Each row is one of 8 films with (001) faces that contain oxygen, and the columns give its electron affinity, surface energy and minimum direct gap as calculated with PBEsol using Quantum ESPRESSO 7.5.

```
crystal       crystal structure    film  electron affinity (eV)  surface energy (J/m²)  minimum direct gap (eV)
Hf2N2O(001)                C2/c   4.8 Å                   2.166                  2.192                     0.92
MgGeO3(001)                Pnma   7.4 Å                   4.854                  1.401                     1.87
Sb2O3(001)                 Pccn  10.8 Å                   3.470                  0.781                     2.07
CaO(001)              rock salt  14.3 Å                   1.046                  0.735                     3.08
ZnSnO3(001)                C2/m  11.8 Å                   6.161                  0.679                     1.67
Ba2ZrO4(001)             I4/mmm  20.2 Å                   0.933                  0.575                     3.08
SrWO4(001)               I4_1/a  11.8 Å                   2.937                  0.467                     4.29
NaClO4(001)                Cmcm  10.7 Å                   2.005                  0.110                     5.99
```

The highest surface energy in the table belongs to Hf2N2O(001) (2.192 J/m²), the lowest to NaClO4(001) (0.110 J/m²). Crystals with a higher surface energy mostly have a smaller minimum direct gap. Not every pair follows this. For Sb2O3(001) and ZnSnO3(001) the surface energy is 0.781 J/m² and 0.679 J/m², and the minimum direct gap is 2.07 eV and 1.67 eV, so Sb2O3(001) has the higher surface energy but the larger minimum direct gap.